Given below are change in volume per atom and distance to the site's neighbours of 7 point defects in crystals that contain oxygen, as calculated with PBEsol using the unnamed code.

```json
[
  {"crystal": "Mg3Zn2O5", "crystal structure": "I4/mmm", "defect": "25% In", "change in volume (%)": 9.30, "mean distance to neighbours (Å)": 2.35},
  {"crystal": "BaRuO3", "crystal structure": "P6_3mc", "defect": "8.33% F", "change in volume (%)": -0.26, "mean distance to neighbours (Å)": 2.15},
  {"crystal": "Zn2PHO5", "crystal structure": "P-1", "defect": "Cu-doped, cell of 36 atoms", "change in volume (%)": -0.23, "mean distance to neighbours (Å)": 2.03},
  {"crystal": "Ta2O5", "crystal structure": "Cmmm", "defect": "25% Mo", "change in volume (%)": -1.22, "mean distance to neighbours (Å)": 1.95},
  {"crystal": "BiFeO3", "crystal structure": "R3c", "defect": "Zr-doped, cell of 40 atoms", "change in volume (%)": 2.90, "mean distance to neighbours (Å)": 2.08},
  {"crystal": "SrBi2O6", "crystal structure": "P-31m", "defect": "Ge-doped, cell of 27 atoms", "change in volume (%)": -3.34, "mean distance to neighbours (Å)": 1.91},
  {"crystal": "MgSb2O6", "crystal structure": "P4_2/mnm", "defect": "F-doped, cell of 36 atoms", "change in volume (%)": 2.15, "mean distance to neighbours (Å)": 2.16}
]
```

The change in volume per atom ranges from -3.34 % for Ge-doped SrBi2O6 to 9.30 % for Mg3Zn2O5 with 25% In. A larger change in volume per atom mostly goes with a larger distance to the site's neighbours here. Against this trend, the distance to the site's neighbours of Cu-doped Zn2PHO5 (2.03 Å) is smaller than that of BaRuO3 with 8.33% F (2.15 Å), even though the change in volume per atom of Cu-doped Zn2PHO5 (-0.23 %) is larger than that of BaRuO3 with 8.33% F (-0.26 %).